Computed values of minimum direct gaps across crystals that contain oxygen

Calculations with GLLB-SC in GPAW were carried out for 8 crystals that contain oxygen. The table gives the resulting minimum direct gaps. Prior to these calculations, all structures were relaxed with PBEsol. The column for mean atomic mass is computed from the formula of each crystal and is independent of the method used.

| crystal | structure | mean atomic mass (u) | minimum direct gap (eV) |
|---|---|---|---|
| HfTiPb2O6 | Pmm2 | 73.68 | 3.996 |
| KNbO3 | Pm | 36.00 | 4.849 |
| BiSbO4 | C2/c | 65.79 | 4.915 |
| ZrHf2TiO8 | P-42m | 52.01 | 5.862 |
| BaSrZr2O6 | Fm-3m | 50.34 | 6.321 |
| ZrHf3O8 | Cmmm | 62.89 | 6.359 |
| TiGe2O6 | C222 | 32.12 | 6.870 |
| SiO2 | P6_3/mmc | 20.03 | 10.063 |

At the two ends of the range in minimum direct gap are HfTiPb2O6, with 3.996 eV, and SiO2, with 10.063 eV. As a rule, the crystals whose minimum direct gap is larger are those whose mean atomic mass is lower. The tendency is not without exceptions. The tendency does not hold for ZrHf3O8 and KNbO3: with 6.359 eV the minimum direct gap of ZrHf3O8 is larger than the 4.849 eV of KNbO3, while the mean atomic mass of ZrHf3O8, 62.89 u, is higher than that of KNbO3, 36.00 u.